### Crystals that contain palladium and their Debye temperature and Young's modulus

We ran PET-OMAD-S calculations in UPET for 11 crystals that contain palladium. The table shows the resulting Debye temperature and Young's modulus. The mean atomic mass does not come from the calculations. You can get it from the formula alone.

```
crystal	elastic Debye temperature (K)	Young's modulus (GPa)	mean atomic mass (u)
AlPd (P2_13)	401.05	173	67
Sc4Ni3PdSb4 (P-43m)	356.41	145	79
TiPdGe (half-Heusler)	335.34	132	76
InPd2Ge (Pmn2_1)	255.50	102	100
Cd2PdPt (C2/m)	244.92	123	132
ZnHgPd6 (P-6m2)	240.51	108	113
PdSeS (Pca2_1)	226.96	53	72
PdSb (NiAs type)	216.54	80	114
Pd2TeSe2S (P2_1)	213.82	55	88
InAuPdSb (P3m1)	186.46	69	135
PdPtTe2 (P-3m1)	178.43	65	139
```

- The Debye temperature spans from 178.43 K for PdPtTe2 to 401.05 K for AlPd.
- As a rule, a higher Young's modulus comes with a higher Debye temperature. There may be exceptions.
- The trend is not strict. For InAuPdSb the Young's modulus is 69 GPa, for PdSeS it is 53 GPa. So InAuPdSb has the higher Young's modulus. But the Debye temperature of InAuPdSb (186.46 K) is lower than that of PdSeS (226.96 K).

Keep in mind that some of these crystals exist only on paper. Calculations like these cannot tell whether all of them can be made.